Minimum direct gaps: values for crystals that contain silicon

Calculations with PBEsol in PySCF 2.15.1 supplied the minimum direct gaps shown below for 14 crystals that contain silicon. All structures used here had first been relaxed with r2SCAN. Unlike the other columns, the mean atomic mass comes from the formula rather than from the calculations.

\begin{tabular}{lrrr}
\hline
crystal & structure & minimum direct gap (eV) & mean atomic mass (u) \\
\hline
Si2SnPbO8 & Cmmm & 0.9 & 43 \\
RuSi & zinc blende & 0.5 & 65 \\
Si5GeC6 & P3m1 & 3.0 & 24 \\
SiGe & zinc blende & 1.6 & 50 \\
Si2GeC3 & P6\_3mc & 3.1 & 27 \\
SiGe & P3m1 & 0.5 & 50 \\
SiGe4SnN8 & Pm & 2.0 & 39 \\
SiGe & Pmma & 0.5 & 50 \\
AlSiP & P3m1 & 1.9 & 29 \\
SiC & P6\_3mc & 3.4 & 20 \\
OsSi & P2\_13 & 0.6 & 109 \\
TaIrSi & half-Heusler & 1.4 & 134 \\
SiC & P3m1 & 2.6 & 20 \\
SiO2 & P4\_12\_12 & 6.3 & 20 \\
\hline
\end{tabular}

The 4 crystals that contain carbon have a mean minimum direct gap of 3.0 eV, against 1.6 eV for the others. As a rule, though not without exceptions, the crystals whose minimum direct gap is larger have the lower mean atomic mass. The tendency does not hold for TaIrSi and SiGe (P3m1). With a minimum direct gap of 1.4 eV, TaIrSi exceeds SiGe (P3m1) (0.5 eV), while its mean atomic mass of 134 u is higher than the 50 u of SiGe (P3m1). SiGe (zinc blende) and Si2SnPbO8 also depart from the tendency: SiGe (zinc blende) has the larger minimum direct gap (1.6 eV against 0.9 eV), yet its mean atomic mass of 50 u is higher than the 43 u of Si2SnPbO8.